Table of density of states near the Fermi level, maximum shift of a host atom and outward shift of the neighbours for point defects in crystals that contain silicon

This entry gives density of states near the Fermi level, maximum shift of a host atom and outward shift of the neighbours for 9 point defects in crystals that contain silicon. The values come from PBEsol calculations in VASP 6.6.1.

```
crystal,crystal structure,defect,DOS within 0.4 eV of the Fermi level (states/eV per atom),max. shift of a host atom (Å),mean outward shift of neighbours (Å)
Si3GeSnC3,P3m1,"Si vacancy (next to 4 C), cell of 31 atoms",0.168,0.27,0.2
Ni3PtSi4,R3,"Pt-on-Si antisite (next to 6 Ni, 1 Pt and 6 Si), cell of 32 atoms",0.325,0.25,0.0
Si5C,P-6m2,"Si vacancy (site 4 of 5), cell of 35 atoms",0.192,0.54,-0.5
NbWSi4,Cmmm,"Si vacancy (next to 3 Nb, 5 Si and 2 W), cell of 35 atoms",0.360,0.08,0.0
NiSi,P2_13,"Si vacancy, cell of 31 atoms",0.336,0.11,0.1
W2Mo2Si5Ge3,Pm,"Mo vacancy (next to 5 Ge and 5 Si), cell of 23 atoms",0.165,0.11,-0.1
PtSi,Pnma,"Si vacancy, cell of 31 atoms",0.226,0.16,0.0
CoSi2,fluorite,"Co-on-Si antisite, cell of 24 atoms",0.413,0.02,0.0
CoNiSi4,R-3m,"Co-on-Si antisite (10-fold site), cell of 24 atoms",0.356,0.04,0.0
```

Density of states near the Fermi level ranges from 0.165 states/eV per atom for the Mo vacancy in W2Mo2Si5Ge3 to 0.413 states/eV per atom for the Co-on-Si antisite in CoSi2. A higher density of states near the Fermi level mostly goes with a smaller maximum shift of a host atom in this table. The Pt-on-Si antisite in Ni3PtSi4 goes against this: its density of states near the Fermi level is higher than that of the Mo vacancy in W2Mo2Si5Ge3 (0.325 states/eV per atom against 0.165 states/eV per atom), yet its maximum shift of a host atom is larger (0.25 Å against 0.11 Å).